Volume per atom, Poisson's ratio, elastic constant C12 and Young's modulus across a set of elemental crystals

Using SIESTA with vdW-DF2, the volume per atom, Poisson's ratio, elastic constant C12 and Young's modulus were calculated for 6 elemental crystals. The table below shows what came out.

```
crystal  structure  volume per atom (Å³)  Poisson's ratio  C12 (GPa)  Young's modulus (GPa)
W              bcc                16.978           0.2941     188.34                  348.4
Ta             bcc                19.075           0.3659     154.39                  147.4
Li             fcc                19.155           0.3319      14.39                   15.4
Si         diamond                21.662           0.1755      42.43                  143.3
Mg             hcp                22.858           0.2680      23.79                   48.8
Sr             bcc                51.026           0.2206      12.77                   28.8
```

The crystal with the highest Young's modulus is W (348.4 GPa), and the one with the lowest Young's modulus is Li (15.4 GPa). There is a tendency in the table: where the elastic constant C12 is higher, the Young's modulus is usually higher as well. It is a tendency, not a strict law, so some crystals may not follow it. One exception is given by Li and Sr, with values of elastic constant C12 of 14.39 GPa and 12.77 GPa and values of Young's modulus of 15.4 GPa and 28.8 GPa. Here the crystal with the higher elastic constant C12, Li, has the lower Young's modulus. On average, the Young's modulus is 174.9 GPa for the 3 crystals that have the bcc structure and 69.2 GPa for all the others.